Listed below are 10 point defects in crystals that contain copper with their change in volume per atom, substitution energy and distance to the site's neighbours, each worked out in SevenNet with SevenNet-0.

```
crystal    crystal structure                                                               defect  change in volume (%)  substitution energy (eV)  mean distance to neighbours (Å)
AlCu                 WC type                                           In-doped, cell of 36 atoms                 4.230                       1.0                             2.88
GaCuO2              P6_3/mmc                                           Sn-doped, cell of 32 atoms                 3.094                       1.5                             2.09
AlCu3             Cu3Au type                                           Sn-doped, cell of 32 atoms                 2.806                       0.9                             2.72
AlGaCu2O4              P-3m1                                           Hg-doped, cell of 32 atoms                 2.176                       1.2                             2.09
CaCu2O3                 Pmmn                                           Cl-doped, cell of 48 atoms                 2.021                       1.6                             2.13
Hf2Cu                 I4/mmm  Pt-doped, −0.8% biaxial strain in the (001) plane, cell of 27 atoms                 0.552                      -1.7                             2.95
ZrCuSi2               P4/nmm                                           As-doped, cell of 32 atoms                 0.465                      -0.2                             2.49
InCu3O2                 R-3m                                           Cd-doped, cell of 24 atoms                -0.051                       0.3                             2.34
Cu2ZnSnS4                I-4                                           Rh-doped, cell of 32 atoms                -0.532                       1.0                             2.32
Cu                       fcc                                           Ni-doped, cell of 27 atoms                -0.583                       0.1                             2.53
```

If you sort the crystals by substitution energy, the distance to the site's neighbours generally falls as you go, if not at every single step. Not all crystals follow this pattern. The substitution energy is higher for In-doped AlCu (1.0 eV) than for As-doped ZrCuSi2 (-0.2 eV), whereas the distance to the site's neighbours of In-doped AlCu (2.88 Å) is larger than that of As-doped ZrCuSi2 (2.49 Å). The mean distance to the site's neighbours is 2.16 Å among the 4 crystals that contain oxygen, compared with 2.65 Å among the rest.